**The electron affinity and ionisation energy of sheets that contain zirconium from calculation**

Here we turn to 9 sheets that contain zirconium. Their electron affinity and ionisation energy, as listed in the table, come from calculations with MS2 performed in GPAW. Relaxation of the crystal structures had been carried out with PBEsol before the present calculations.

| crystal | electron affinity (eV) | ionisation energy (eV) |
|---|---|---|
| Zr4Se3S5 | 5.2 | 6.2 |
| ZrSeS | 5.2 | 6.1 |
| ZrSnS4 | 6.2 | 6.8 |
| Zr3SeS5 | 5.2 | 6.5 |
| ZrHfTeO3 | 4.2 | 5.2 |
| ZrTiSe4 | 5.4 | 5.5 |
| ZrSe2 | 5.2 | 5.8 |
| ZrHf3Se7S | 5.1 | 5.8 |
| ZrPtSe4 | 4.8 | 5.2 |

The largest electron affinity in the table, 6.2 eV, belongs to ZrSnS4, whereas ZrHfTeO3 has the smallest, 4.2 eV. A larger electron affinity generally goes along with a higher ionisation energy in this table.

Counter to this trend, the electron affinity of ZrTiSe4 (5.4 eV) is larger than that of Zr4Se3S5 (5.2 eV), and yet the ionisation energy of ZrTiSe4 (5.5 eV) is lower than that of Zr4Se3S5 (6.2 eV). Of the crystals listed, 5 contain sulfur. Their mean electron affinity is 5.4 eV, against 4.9 eV for the remainder.